Calculated mean nearest-neighbour distance and density of crystals that contain indium

With PBE in the unnamed plane-wave code, the mean nearest-neighbour distance and density were calculated for 9 crystals that contain indium. The table collects the results. The mean atomic mass is not a result of the calculations. It follows directly from the chemical formula.

```
crystal      structure  mean atomic mass (u)  mean nearest-neighbour distance (Å)  density (g/cm³)
Ga2InAu2      P6_3/mmc                   130                               2.7068            10.21
AlGa2In3Sb6         Cm                   103                               2.7380             5.18
InTlP2             R3m                    95                               2.5980             5.76
AlIn3As4          Amm2                    84                               2.5797             4.98
Ga3InAs4          P3m1                    78                               2.5135             5.14
LiInSe2          I-42d                    70                               2.5861             4.29
AlInP2           F-43m                    51                               2.4401             3.60
Ga3In3B2N8          Cm                    43                               1.8163             5.87
KInF4            I-4m2                    38                               2.1373             3.51
```

Sorting by mean nearest-neighbour distance brings out a trend: the mean atomic mass is mostly higher where the mean nearest-neighbour distance is larger, even if not in every case. Against this tendency, AlGa2In3Sb6 has a larger mean nearest-neighbour distance than Ga2InAu2 (2.7380 Å against 2.7068 Å) but a lower mean atomic mass (103 u against 130 u). The largest mean nearest-neighbour distance in the table belongs to AlGa2In3Sb6, at 2.7380 Å, and the smallest to Ga3In3B2N8, at 1.8163 Å.